# Calculated formation energy, maximum zone-centre phonon frequency without LO shift and minimum optical phonon frequency for a set of crystals that contain antimony

For 10 crystals that contain antimony, the formation energy, maximum zone-centre phonon frequency without LO shift and minimum optical phonon frequency given here were obtained from calculations with PBEsol, performed in CP2K 2026.2.

```
crystal              formation energy (eV/atom)  max. phonon at Γ, no LO shift (cm⁻¹)  min. optical phonon at Γ (cm⁻¹)
LiSb2 (Cmcm)                              −0.18                                   306                            −25.2
PbSb2Te4 (I-4m2)                          −0.05                                   111                            −67.3
Al2GaInSbAs3 (Amm2)                       −0.26                                   350                            −71.7
BiSb (R3m)                                 0.00                                   119                             82.9
Bi2SbTe3 (P-3m1)                          −0.06                                   110                             56.6
B4Sb3P (P-43m)                             0.30                                   654                            129.7
AlGaIn2Sb4 (P3m1)                         −0.07                                   306                             27.6
Ga4SbAs2P (Pm)                            −0.23                                   339                           −125.4
In4SbAs2P (Pm)                            −0.13                                   293                             32.3
AlInSbP (P3m1)                            −0.13                                   334                             45.7
```

The minimum optical phonon frequency and the formation energy vary largely in the same direction: a higher minimum optical phonon frequency usually coincides with a higher formation energy. A counterexample is provided by AlInSbP and PbSb2Te4. With a minimum optical phonon frequency of 45.7 cm⁻¹, AlInSbP exceeds the −67.3 cm⁻¹ of PbSb2Te4 in this respect, yet its formation energy is lower: −0.13 eV/atom, as opposed to −0.05 eV/atom for PbSb2Te4. Negative entries in the phonon table represent imaginary frequencies. Such frequencies show that the structure, as given, is not stable.